**Defect formation energy, outward shift of the neighbours and maximum shift of a host atom for a set of point defects in crystals that contain silicon**

Each row gives the calculated defect formation energy, outward shift of the neighbours and maximum shift of a host atom of one of 12 point defects in crystals that contain silicon (PBEsol, GPAW).

```
crystal    crystal structure                                                                         defect  defect formation energy (eV)  mean outward shift of neighbours (Å)  max. shift of a host atom (Å)
Si2Ge                  P-3m1    Si-on-Ge antisite, +1% biaxial strain in the (0001) plane, cell of 24 atoms                           0.1                                 −0.03                           0.04
ZrCuSiAs              P4/nmm                                                   Si vacancy, cell of 31 atoms                           2.1                                  0.01                           0.06
Si3Ge4Sn                Pmm2                    Sn-on-Ge antisite (next to 2 Si and 2 Sn), cell of 32 atoms                           0.4                                  0.13                           0.13
W2MoSi5Ge                 Cm                Si vacancy (next to 3 Ge, 1 Mo, 2 Si and 4 W), cell of 26 atoms                           2.6                                 −0.02                           0.20
SiC                 wurtzite  Si-on-C antisite, −0.75% biaxial strain in the (0001) plane, cell of 36 atoms                           5.0                                  0.26                           0.28
Hf3Si3P8                  C2                                      P vacancy (site 4 of 4), cell of 27 atoms                           1.3                                  0.10                           0.30
Si4GeSn3               P-43m                                                   Si vacancy, cell of 31 atoms                           1.7                                 −0.31                           0.36
Si3Ge5                  P3m1                                     Si vacancy (site 3 of 3), cell of 31 atoms                           2.3                                 −0.16                           0.38
Si13Ge                    Cm                                   Si vacancy (site 13 of 13), cell of 27 atoms                           3.3                                 −0.23                           0.40
Li15Si4                I-43d                                    Li vacancy (13-fold site), cell of 37 atoms                           1.3                                 −0.05                           0.41
SiGe2Sn                  R3m                                                   Sn vacancy, cell of 27 atoms                           1.8                                 −0.54                           0.69
SiGe                    C2/m                           Si vacancy (next to 3 Ge and 1 Si), cell of 31 atoms                           2.8                                 −0.48                           1.11
```

The maximum shift of a host atom mostly falls as the outward shift of the neighbours rises: a larger outward shift of the neighbours tends to come with a smaller maximum shift of a host atom. The Si-on-C antisite in SiC goes against this: its outward shift of the neighbours is larger than that of the Si-on-Ge antisite in Si2Ge (0.26 Å against −0.03 Å), yet its maximum shift of a host atom is larger (0.28 Å against 0.04 Å).

All defects are neutral. Energies refer to exchange of atoms with the pure elements.